## Calculated lattice parameter a, Young's modulus and transverse speed of sound for crystals of the Cu3Au type

The table below lists the lattice parameter a, Young's modulus and transverse speed of sound of 13 crystals of the Cu3Au type, calculated with PBE in GPAW.

| crystal | a (Å) | Young's modulus (GPa) | transverse speed of sound (km/s) |
|---|---|---|---|
| TaCo3 | 3.64 | 356.7 | 3.39 |
| MnCu3 | 3.71 | 125.9 | 2.44 |
| CuRh3 | 3.81 | 241.1 | 2.86 |
| PdRu3 | 3.83 | 398.9 | 3.63 |
| InCu3 | 3.87 | 95.7 | 2.01 |
| NbRh3 | 3.90 | 367.3 | 3.60 |
| Pd3Ru | 3.90 | 223.9 | 2.69 |
| Al3Cu | 3.93 | 93.4 | 2.98 |
| GaPt3 | 3.94 | 209.4 | 2.10 |
| ScSi3 | 3.97 | 114.6 | 3.58 |
| Ti3Au | 4.08 | 85.1 | 1.91 |
| Sc3In | 4.52 | 84.2 | 2.72 |
| SrGa3 | 4.53 | 64.5 | 2.24 |

The lattice parameter a is largest for SrGa3 and smallest for TaCo3, at 4.53 Å and 3.64 Å respectively. Crystals with a larger lattice parameter a tend to have a lower Young's modulus. Compare NbRh3 and MnCu3: the lattice parameter a is 3.90 Å for NbRh3 and 3.71 Å for MnCu3, so NbRh3 has the larger lattice parameter a. Its Young's modulus, however, is higher: 367.3 GPa against 125.9 GPa. With lattice parameter a values of 3.81 Å and 3.83 Å, CuRh3 and PdRu3 are almost equal in this respect. Their Young's moduli, 241.1 GPa and 398.9 GPa, differ clearly.